## Lead-doped crystals that contain aluminium: change in volume per atom, density of states near the Fermi level and substitution energy

Using PBE in the unnamed plane-wave code, we obtain the change in volume per atom, density of states near the Fermi level and substitution energy of 10 lead-doped crystals that contain aluminium. The table below lists the results.

```
crystal     crystal structure                      defect  change in volume (%)  DOS within 0.4 eV of the Fermi level (states/eV per atom)  substitution energy (eV)
TiAlO3                    R-3  Pb-doped, cell of 40 atoms                   3.5                                                        0.3                       5.4
AlGaW2B2                 Amm2  Pb-doped, cell of 30 atoms                   3.1                                                        0.2                       3.9
Al5Mo                    R-3c  Pb-doped, cell of 36 atoms                   2.3                                                        0.3                       2.5
AlGaInBSb4                 Cm  Pb-doped, cell of 32 atoms                   2.3                                                        0.2                       0.9
TiAl6Pt2               I4/mmm  Pb-doped, cell of 36 atoms                   2.0                                                        0.6                       2.1
TiTaAl8                  P2/m  Pb-doped, cell of 40 atoms                   1.9                                                        0.5                       1.4
Al2In6AsN7                 Cm  Pb-doped, cell of 32 atoms                   1.5                                                        0.1                       1.9
Mg5Al3                   Amm2  Pb-doped, cell of 64 atoms                   1.2                                                        0.4                       0.1
Nb6AlSiC4               P-6m2  Pb-doped, cell of 48 atoms                   1.1                                                        0.4                       1.3
Li5Al4                   C2/m  Pb-doped, cell of 72 atoms                   1.0                                                        0.2                       0.1
```

The mean substitution energy is 3.0 eV among the 3 crystals that contain titanium and 1.5 eV among the others. Where the substitution energy is higher, the change in volume per atom is mostly larger too. An exception is Pb-doped Al2In6AsN7: its substitution energy of 1.9 eV is higher than that of Pb-doped AlGaInBSb4 (0.9 eV), while its change in volume per atom of 1.5 % is smaller than that of Pb-doped AlGaInBSb4 (2.3 %). The defects are neutral, and their energies refer to atoms exchanged with the pure elements.